Each of the 12 crystals that contain lead below is given with its formation energy and density of states near the Fermi level. These were calculated with PBE+D3(BJ) in VASP 6.6.1.

```
crystal            formation energy (eV/atom)  DOS within 0.2 eV of the Fermi level (states/eV per atom)
CdPbTe2 (P-6m2)                       −0.0841                                                        0.0
CaPbH4 (P-6m2)                        −0.0511                                                        0.1
Li2SiPbO4 (Pmmm)                      −1.7602                                                        0.1
Al2SnPbO6 (P-3m1)                     −2.0116                                                        0.1
GePbAs2 (R3m)                          0.1622                                                        0.2
Li2CdPb (F-43m)                       −0.2571                                                        0.2
ZnSiPbS4 (R3m)                        −0.4372                                                        0.3
ZnSnPbS4 (R3m)                        −0.4773                                                        0.3
ZrPbPBr (Pmn2_1)                      −0.7713                                                        0.4
Cu2PbP2Cl2 (Fmm2)                     −0.2099                                                        0.4
Ge3PbC4 (P3m1)                         1.1471                                                        0.5
GePbI6 (P312)                         −0.5884                                                        0.8
```

At 1.1471 eV/atom, the formation energy of Ge3PbC4 is the highest here. The formation energy of Al2SnPbO6, −2.0116 eV/atom, is the lowest. Knowing the formation energy of a crystal here says little about its density of states near the Fermi level. The mean formation energy is 0.2403 eV/atom for the 3 crystals that contain germanium and −0.6733 eV/atom for the rest.